**Progress table: density, mean nearest-neighbour distance, maximum zone-centre phonon frequency without LO shift and minimum optical phonon frequency of crystals of 5 elements**

The table below lists the density, mean nearest-neighbour distance, maximum zone-centre phonon frequency without LO shift and minimum optical phonon frequency I have calculated so far for 20 crystals of 5 elements, using PET-OMat-S in UPET.

| crystal | density (g/cm³) | mean nearest-neighbour distance (Å) | max. phonon at Γ, no LO shift (cm⁻¹) | min. optical phonon at Γ (cm⁻¹) |
|---|---|---|---|---|
| GaGeSnSb3Te8 (Pm) | 6.322 | 2.942 | 161 | 16 |
| PtGe3Te2SeS (Pm) | 6.985 | 2.650 | 234 | 17 |
| AlGaCu2Rh2Ru2 (P4mm) | 9.793 | 2.573 | 303 | 88 |
| AlIn4SbAs5P (Cm) | 4.872 | 2.597 | 326 | 36 |
| CoNi2PdSi2Ge2 (Pm) | 7.420 | 2.349 | 369 | 111 |
| AlGaIn2AsP3 (Cm) | 4.252 | 2.452 | 409 | 49 |
| CdAg2SiSe2S2 (C2) | 4.896 | 2.353 | 467 | 34 |
| Co3W3Si2GeSn (Pm) | 10.956 | 2.351 | 498 | 74 |
| ScIn4SbAs5N (P3m1) | 4.997 | 2.557 | 555 | 20 |
| YMgGaSnN4 (Pm) | 5.076 | 2.067 | 619 | 100 |
| YSc8Ga2BiN12 (C2/m) | 5.508 | 2.232 | 641 | −190 |
| LuYSc8Ga2N12 (C2/m) | 5.466 | 2.238 | 681 | −150 |
| LaMnTlMoO6 (F-43m) | 7.271 | 2.139 | 744 | −202 |
| KNbCdWO6 (F-43m) | 6.615 | 2.181 | 753 | −71 |
| BaNbCrPbO6 (F-43m) | 7.281 | 2.193 | 762 | −36 |
| RbSrLaWO6 (F-43m) | 6.061 | 2.220 | 825 | −142 |
| KEuHfNbO6 (F-43m) | 6.749 | 2.200 | 842 | −128 |
| SrCaTaRuO6 (F-43m) | 6.625 | 2.152 | 844 | −158 |
| ZrSiGe3SnN8 (Pm) | 4.903 | 1.853 | 887 | −42 |
| ScGaInBN4 (P2/m) | 4.578 | 1.705 | 1601 | 43 |

As far as I can see, the mean nearest-neighbour distance tends to run against the maximum zone-centre phonon frequency without LO shift: where the maximum zone-centre phonon frequency without LO shift is higher, the mean nearest-neighbour distance is usually smaller. I note an exception in RbSrLaWO6 compared with YMgGaSnN4: its maximum zone-centre phonon frequency without LO shift is higher (825 cm⁻¹ versus 619 cm⁻¹), while its mean nearest-neighbour distance is larger (2.220 Å versus 2.067 Å). ScIn4SbAs5N and CoNi2PdSi2Ge2 break the tendency as well. In my results ScIn4SbAs5N has the higher maximum zone-centre phonon frequency without LO shift, 555 cm⁻¹ against 369 cm⁻¹ for CoNi2PdSi2Ge2, while its mean nearest-neighbour distance of 2.557 Å is larger than the 2.349 Å I obtained for CoNi2PdSi2Ge2.

I have written imaginary phonon frequencies as negative numbers in this table, so any negative value marks a structure that is not stable in this form.